Table contents: outward shift of the neighbours and maximum shift of a host atom of 9 point defects in crystals that contain gallium, from PBE+D3(BJ) calculations performed with GPAW.

```
crystal      crystal structure                                                                defect  mean outward shift of neighbours (Å)  max. shift of a host atom (Å)
Ga3InSe2S2                P3m1                  Ga vacancy (next to 1 Ga and 3 Se), cell of 31 atoms                                  0.20                           1.26
Ga4TeSe2S                 P3m1                      S-on-Ga antisite (site 3 of 4), cell of 32 atoms                                  0.15                           0.85
Ga3As2P                   P3m1                                           P vacancy, cell of 23 atoms                                 -0.20                           0.68
Ga3InSe4                  P3m1  In vacancy, −1% biaxial strain in the (0001) plane, cell of 31 atoms                                  0.06                           1.23
Ga4Te2SeS                 P3m1                     Ga-on-Te antisite (site 1 of 2), cell of 32 atoms                                 -0.18                           0.18
Ga2In2TeSe3               P3m1                            Se vacancy (site 2 of 3), cell of 31 atoms                                  0.73                           0.76
GaIn3Se3S                 P3m1                     Ga-on-Se antisite (site 1 of 3), cell of 32 atoms                                 -0.15                           0.15
Ga2In2Se3S                P3m1                            In vacancy (site 2 of 2), cell of 31 atoms                                 -0.80                           1.32
Ga4TeSeS2                 P3m1                            Ga vacancy (site 3 of 4), cell of 31 atoms                                  0.04                           0.66
```

The In vacancy in Ga2In2Se3S has the largest maximum shift of a host atom in the table (1.32 Å), and the Ga-on-Se antisite in GaIn3Se3S has the smallest maximum shift of a host atom (0.15 Å). The data give no consistent trend linking maximum shift of a host atom to outward shift of the neighbours.